The following table gives the ionisation energy, band gap and electron affinity for 14 sheets that contain hafnium. These values come from PBE+D3(BJ) calculations carried out in the unnamed code.

| crystal | form | ionisation energy (eV) | band gap (eV) | electron affinity (eV) |
|---|---|---|---|---|
| HfPt2Se6 | single layer | 5.152 | 0.72 | 4.43 |
| ZrHf2Te2S4 | 2 layers | 5.389 | 0.28 | 5.11 |
| HfSe2 | turned 180°, Se over Se | 5.449 | 0.38 | 5.07 |
| Zr2HfSe6 | 4 layers | 5.459 | 0.23 | 5.23 |
| Hf2Se3S | single layer | 5.598 | 0.55 | 5.05 |
| ZrHf2Se4S2 | single layer | 5.628 | 0.53 | 5.10 |
| Hf3Se2S4 | 2 layers | 5.807 | 0.68 | 5.12 |
| Hf4Se3S5 | 3 layers | 5.865 | 0.71 | 5.15 |
| HfPt2S6 | single layer | 6.025 | 1.26 | 4.76 |
| ZrHf2TiS8 | single layer | 6.194 | 0.63 | 5.56 |
| HfS2 | 5 layers | 6.228 | 0.99 | 5.24 |
| ZrHfS4 | 2 layers | 6.346 | 1.04 | 5.31 |
| ZrHf2S6 | single layer | 6.356 | 1.14 | 5.21 |
| ZrHfSn2S8 | 2 layers | 6.575 | 1.23 | 5.34 |

The band gap mostly increases together with the ionisation energy. The trend does not hold for ZrHf2Se4S2 and HfPt2Se6. Although the ionisation energy of ZrHf2Se4S2 is higher (5.628 eV compared with 5.152 eV), its band gap is smaller, at 0.53 eV against 0.72 eV. ZrHfS4 and HfPt2S6 likewise do not follow the tendency. The ionisation energy is higher for ZrHfS4 (6.346 eV) than for HfPt2S6 (6.025 eV), whereas the band gap is smaller for ZrHfS4 (1.04 eV) than for HfPt2S6 (1.26 eV). For the 7 crystals that contain selenium, the mean band gap is 0.54 eV. The remaining crystals average 0.94 eV.